**Calculated effective hole mass, minimum direct gap and effective electron mass of crystals of four elements**

Calculations with r2SCAN+D3(BJ) in VASP provide the effective hole mass, minimum direct gap and effective electron mass of the 9 crystals of four elements gathered in the table below. Before these calculations were made, the structures had been relaxed with a different method, PBE. Of the quantities in the table, only the mean atomic mass is not a calculated result, being given by the formula of each crystal.

```json
[
  {"crystal": "Ga3SbAsP", "structure": "Cm", "hole mass (mₑ)": 0.09, "mean atomic mass (u)": 73, "minimum direct gap (eV)": 0.51, "electron mass (mₑ)": 0.05},
  {"crystal": "K2CuBiI6", "structure": "Fm-3m", "hole mass (mₑ)": 0.34, "mean atomic mass (u)": 111, "minimum direct gap (eV)": 1.37, "electron mass (mₑ)": 0.21},
  {"crystal": "Ag3Bi2SbS6", "structure": "P-3m1", "hole mass (mₑ)": 0.29, "mean atomic mass (u)": 88, "minimum direct gap (eV)": 1.01, "electron mass (mₑ)": 0.24},
  {"crystal": "CuAg3Br2Cl2", "structure": "R-3m", "hole mass (mₑ)": 1.91, "mean atomic mass (u)": 77, "minimum direct gap (eV)": 0.43, "electron mass (mₑ)": 0.25},
  {"crystal": "Cs2TlBiBr6", "structure": "Fm-3m", "hole mass (mₑ)": 0.20, "mean atomic mass (u)": 116, "minimum direct gap (eV)": 2.08, "electron mass (mₑ)": 0.27},
  {"crystal": "K2CuBiBr6", "structure": "Fm-3m", "hole mass (mₑ)": 0.43, "mean atomic mass (u)": 83, "minimum direct gap (eV)": 1.71, "electron mass (mₑ)": 0.29},
  {"crystal": "K2CuBiCl6", "structure": "Fm-3m", "hole mass (mₑ)": 0.51, "mean atomic mass (u)": 56, "minimum direct gap (eV)": 1.94, "electron mass (mₑ)": 0.39},
  {"crystal": "CsKTeCl6", "structure": "F-43m", "hole mass (mₑ)": 2.32, "mean atomic mass (u)": 57, "minimum direct gap (eV)": 3.07, "electron mass (mₑ)": 0.67},
  {"crystal": "Zn5PbSe3S3", "structure": "P3m1", "hole mass (mₑ)": 0.51, "mean atomic mass (u)": 72, "minimum direct gap (eV)": 1.62, "electron mass (mₑ)": 0.89}
]
```

The effective hole mass broadly follows the effective electron mass, so that crystals whose effective electron mass is larger tend to have an effective hole mass that is larger too. Compare Cs2TlBiBr6 and K2CuBiI6. Although the effective electron mass of Cs2TlBiBr6 is larger (0.27 mₑ against 0.21 mₑ), its effective hole mass (0.20 mₑ) is smaller than the 0.34 mₑ of K2CuBiI6.

Where a single element is replaced by the next one down its group, the effective hole mass falls each time, as the series K2CuBiCl6 0.51 mₑ, K2CuBiBr6 0.43 mₑ, K2CuBiI6 0.34 mₑ shows. Among these crystals the effective hole mass is largest for CsKTeCl6, at 2.32 mₑ, and smallest for Ga3SbAsP, at 0.09 mₑ. Grouping the crystals shows a mean effective hole mass of 1.58 mₑ for the 3 that contain chlorine, set against 0.31 mₑ for all the others. A calculation of this kind cannot decide whether a crystal can be made, and some of the crystals here exist only on paper.